## Summary of calculated maximum gap near the Fermi level and distance to the site's neighbours in point defects in crystals that contain germanium

We calculated the maximum gap near the Fermi level and distance to the site's neighbours of 13 point defects in crystals that contain germanium with r2SCAN, using the unnamed code, and collect the results here.

| crystal | crystal structure | defect | max. gap near the Fermi level (eV) | mean distance to neighbours (Å) |
|---|---|---|---|---|
| Si4Ge | R-3m | Sb-doped, cell of 40 atoms | 0.502 | 2.5690 |
| Si5Ge7 | C2 | Bi-doped, cell of 36 atoms | 0.686 | 2.6975 |
| Ti2Pt2SiGe | P-4m2 | 12.5% Ta, −0.75% biaxial strain in the (001) plane | 1.044 | 2.5341 |
| Na2Ge3P3 | C2/m | Sb-doped, cell of 48 atoms | 1.360 | 2.6414 |
| GeS | – | 6.25% Sb, sheet | 1.372 | 2.7650 |
| ZrSiGe2O8 | C2/m | Bi-doped, cell of 48 atoms | 1.420 | 2.1600 |
| MgSc2GeO6 | P2_1/c | P-doped, cell of 40 atoms | 1.897 | 2.3965 |
| SiGe3O8 | C2 | Sb-doped, cell of 24 atoms | 1.903 | 1.9762 |
| Al2SiGeO7 | Cm | 7.14% F | 1.996 | 1.7045 |
| Si3GeO8 | P2/m | Bi-doped, cell of 48 atoms | 2.315 | 2.1082 |
| CaTiGeO5 | C2/c | Pb-doped, cell of 32 atoms | 2.416 | 2.0289 |
| SiGe2SnO8 | Cmm2 | 12.5% Ga | 2.753 | 1.9703 |
| SiGeO4 | Cmmm | Cl-doped, cell of 24 atoms | 2.927 | 2.1881 |

As a rule, the distance to the site's neighbours is smaller where the maximum gap near the Fermi level is larger, with some exceptions. One exception is Cl-doped SiGeO4, with a maximum gap near the Fermi level of 2.927 eV and a distance to the site's neighbours of 2.1881 Å, compared with Sb-doped SiGe3O8, with a maximum gap near the Fermi level of 1.903 eV and a distance to the site's neighbours of 1.9762 Å. Its maximum gap near the Fermi level is larger, but its distance to the site's neighbours is larger.